Calculated formation energy and density of states near the Fermi level for crystals of space group P-3m1 that contain oxygen

Calculated values of formation energy and density of states near the Fermi level are given for 11 crystals of space group P-3m1 that contain oxygen. The calculations used PBE+D3(BJ) in Quantum ESPRESSO. Unlike the other columns, the mean atomic mass comes from the formula alone.

| crystal | formation energy (eV/atom) | DOS within 0.2 eV of the Fermi level (states/eV per atom) | mean atomic mass (u) |
|---|---|---|---|
| Al2SnPbO6 | -1.9778 | 0.111 | 48 |
| Cd2Au2O5 | -0.1913 | 0.564 | 78 |
| CdAg2GeO4 | -0.6283 | 0.337 | 58 |
| CdAu2GeO4 | -0.4370 | 0.540 | 80 |
| Al2GePbO6 | -1.9102 | 0.111 | 43 |
| Zn2Au2O5 | -0.2299 | 0.778 | 67 |
| Cu2Au2O5 | 0.1209 | 0.759 | 67 |
| CaLi2SiO4 | -2.1636 | 0.106 | 18 |
| CdCu2SiO4 | -0.8948 | 0.445 | 41 |
| Li2Ag4O3 | -0.4783 | 0.476 | 55 |
| Au2Hg2O5 | 0.1467 | 0.426 | 97 |

On the whole, the formation energy rises with the mean atomic mass. CdAu2GeO4 and Cu2Au2O5 run against this: CdAu2GeO4 has the higher mean atomic mass (80 u against 67 u), yet its formation energy is lower, -0.4370 eV/atom against 0.1209 eV/atom. The mean formation energy is -0.1181 eV/atom over the 5 crystals that contain gold and -1.3422 eV/atom over the remainder. Values of formation energy range from -2.1636 eV/atom for CaLi2SiO4 to 0.1467 eV/atom for Au2Hg2O5.